For 6 point defects in crystals that contain cobalt we calculated the density of states near the Fermi level and maximum atomic spin moment with RPBE in SIESTA. The values are set out in the following table. All structures were first relaxed at the PBE level.

```
crystal    crystal structure                                               defect  DOS within 0.4 eV of the Fermi level (states/eV per atom)  max. spin moment of an atom (μB)
CoRh                    R-3m                  Co-on-Rh antisite, cell of 32 atoms                                                        1.3                             1.945
Co2Cu                 I4/mmm                         Cu vacancy, cell of 26 atoms                                                        1.0                             1.690
Fe3Co4Ni5               Pmmm                                               20% Ga                                                        0.9                             2.710
CaCo2As2              I4/mmm                         Ca vacancy, cell of 24 atoms                                                        0.7                             0.615
AlFeCo2               P4/mmm                                               25% Ge                                                        0.4                             2.906
CoPtO2                  R-3m  14.3% Fe, −2.25% biaxial strain in the (0001) plane                                                        0.4                             0.852
```

Comparing maximum atomic spin moment with density of states near the Fermi level across the table shows no obvious pattern.